For 7 crystals with the fluorite structure, I computed the band gaps with the unnamed code at the HSE06 level, and the results are collected in the following table. I took the structures from an earlier relaxation with PBEsol. I obtained the mean atomic mass from the formula, not from the calculations.

```
crystal  band gap (eV)  mean atomic mass (u)
TiO2             2.644                  26.6
CuSn2            0.000                 100.3
TiCl2            3.194                  39.6
TiH2             0.000                  16.6
TiBr2            2.959                  69.2
TiF2             2.778                  28.6
NiCu2            0.000                  61.9
```

In this table, the mean atomic mass and the band gap show no clear relation to each other. The series TiF2 2.778 eV, TiCl2 3.194 eV, TiBr2 2.959 eV differs in one element only, taken from successive rows of one group. The band gap rises at some steps and falls at others.